## Crystals that contain fluorine, density and maximum zone-centre phonon frequency without LO shift

I calculated the density and maximum zone-centre phonon frequency without LO shift of 14 crystals that contain fluorine with PET-OMat-S in UPET, and the table below lists the results. Unlike the other columns, the mean atomic mass is not computed but read off the formula.

```
crystal         structure  mean atomic mass (u)  density (g/cm³)  max. phonon at Γ, no LO shift (cm⁻¹)
MgF2               rutile                    21             3.04                                 490.6
Cs2ZrZn3F12          R-3m                    43             4.02                                 568.1
FeNiF4               Cmmm                    32             4.34                                 491.0
LiF              wurtzite                    13             2.09                                 524.1
Na2VF6               C2/m                    23             2.61                                 588.3
Rb2TeF6             Fm-3m                    46             3.58                                 496.4
BaHF         half-Heusler                    52             4.17                                 702.2
RbKCo2F6            Fm-3m                    36             4.13                                 480.5
Cs2NaMoF6           Fm-3m                    50             4.49                                 471.6
ScOF                 R-3m                    27             3.96                                 519.6
Mn3CuF8             P-42m                    32             4.38                                 405.7
MnZnF6              Fm-3m                    29             3.35                                 600.1
Na2F            CdI2 type                    22             1.77                                 220.5
VSnN2F2                Pm                    39             5.30                                 767.5
```

The maximum zone-centre phonon frequency without LO shift does not follow the mean atomic mass in any obvious way here. Taking only the 3 crystals that contain sodium, I get a mean maximum zone-centre phonon frequency without LO shift of 426.8 cm⁻¹. The others give 549.6 cm⁻¹. The maximum zone-centre phonon frequency without LO shift of VSnN2F2, 767.5 cm⁻¹, is the highest maximum zone-centre phonon frequency without LO shift here, while that of Na2F, 220.5 cm⁻¹, is the lowest maximum zone-centre phonon frequency without LO shift.